Volume per atom, shear modulus and bulk modulus of crystals of four elements

Here we collect 6 crystals of four elements. For each, the volume per atom, shear modulus and bulk modulus were calculated with MEAM, using LAMMPS 22 Jul 2025.

```
crystal      structure  volume per atom (Å³)  shear modulus (GPa)  bulk modulus (GPa)
CrFe2CoNi8      P4/mmm                11.196                84.32              186.93
MnFe2CoNi8        C2/m                11.260                83.56              185.38
Mn2FeCoNi12     I4/mmm                11.206                79.23              183.49
MnFe2Co8Ni        Cmm2                11.280                79.09              197.79
MnFeCoNi5       P4/mmm                11.287                75.38              180.12
MnFe3CoNi3       P-4m2                11.559                64.26              175.66
```

Crystals with a larger volume per atom mostly have a lower shear modulus, although this is a tendency rather than a strict rule. An exception appears with MnFe2CoNi8 and Mn2FeCoNi12. The shear modulus of MnFe2CoNi8 is higher (83.56 GPa, against 79.23 GPa for Mn2FeCoNi12), even though MnFe2CoNi8 has the larger volume per atom (11.260 Å³, against 11.206 Å³). The volume per atom ranges from 11.196 Å³ for CrFe2CoNi8 up to 11.559 Å³ for MnFe3CoNi3.